**Crystals of space group R-3c that contain oxygen and their calculated lattice parameter a and band gap**

Calculations with SIESTA at the optB88-vdW level yielded the lattice parameter a and band gap reported below for 8 crystals of space group R-3c that contain oxygen. The mean atomic mass is not a calculated result but follows directly from the chemical formula.

```
crystal,a (Å),band gap (eV),mean atomic mass (u)
Al2O3,4.84,5.83,20
YAlO3,5.31,5.04,33
CaCO3,5.02,4.96,20
MgCO3,4.69,4.92,17
LaScO3,5.79,4.02,46
ZnCO3,4.72,3.76,25
CdCO3,5.02,2.76,34
Rh2O3,5.21,0.57,51
```

The lattice parameter a ranges from 4.69 Å for MgCO3 to 5.79 Å for LaScO3. A larger lattice parameter a is mostly found in crystals whose mean atomic mass is also higher. For ZnCO3 and CaCO3 the tendency does not hold. With 25 u, the mean atomic mass of ZnCO3 is higher than the 20 u of CaCO3, yet its lattice parameter a, 4.72 Å, is smaller than 5.02 Å. For the 4 crystals that contain carbon, the mean lattice parameter a amounts to 4.86 Å, whereas the other crystals have a mean of 5.29 Å.